## Lattice parameter a and lattice parameter b of crystals of space group P2/m that contain carbon

This table contains calculated values of lattice parameter a and lattice parameter b for 9 crystals of space group P2/m that contain carbon. All calculations were done in VASP 6.6.1 using PBE.

\begin{tabular}{lrr}
\hline
crystal & a (Å) & b (Å) \\
\hline
MgZnB4C4 & 4.67 & 2.76 \\
V11MnB6C2 & 5.64 & 3.01 \\
HfTaC2 & 5.58 & 3.22 \\
MgCdB4C4 & 4.67 & 2.78 \\
TlAgB4C4 & 4.64 & 2.77 \\
TaVC2 & 5.32 & 3.07 \\
Ta5NbV2C8 & 6.24 & 3.13 \\
MgHgB4C4 & 4.63 & 2.74 \\
Li3HgB4C4 & 4.75 & 2.76 \\
\hline
\end{tabular}

A larger lattice parameter b usually goes together with a larger lattice parameter a in this table. One exception is MgCdB4C4. Its lattice parameter b is larger than that of Li3HgB4C4 (2.78 Å against 2.76 Å), but its lattice parameter a, 4.67 Å, is smaller than that of Li3HgB4C4, 4.75 Å. Separating the 6 crystals that contain boron from the others gives mean lattice parameters b of 2.80 Å and 3.14 Å, respectively. For MgZnB4C4 2.76 Å, MgCdB4C4 2.78 Å, MgHgB4C4 2.74 Å, where only one element changes down its group, the lattice parameter b rises at some steps and falls at others.